The table below lists the band gap and effective electron mass of 7 crystals of space group I4/m, calculated with PBEsol in GPAW 26.7.0. Structure relaxation had been done in advance, with PBE. The column for mean atomic mass came from the formula alone, not from the calculations.

| crystal | band gap (eV) | electron mass (mₑ) | mean atomic mass (u) |
|---|---|---|---|
| Sr2PtSO6 | 1.33 | 1.275 | 49.8 |
| Sr2ZrHfO6 | 3.74 | 0.670 | 54.1 |
| Sr2ZrSnO6 | 3.79 | 0.495 | 48.1 |
| YAl4N5 | 2.37 | 0.396 | 26.7 |
| Sr2HfSnO6 | 3.78 | 0.369 | 56.8 |
| Mg4ZnO5 | 3.07 | 0.315 | 24.3 |
| YIn4N5 | 0.36 | 0.093 | 61.8 |

Sorting the crystals by effective electron mass did not bring the band gap into any clear order. Averaged over the 4 crystals that contain strontium, the effective electron mass was 0.702 mₑ. For the remaining crystals the mean was 0.268 mₑ. PBEsol usually gives band gaps smaller than those measured.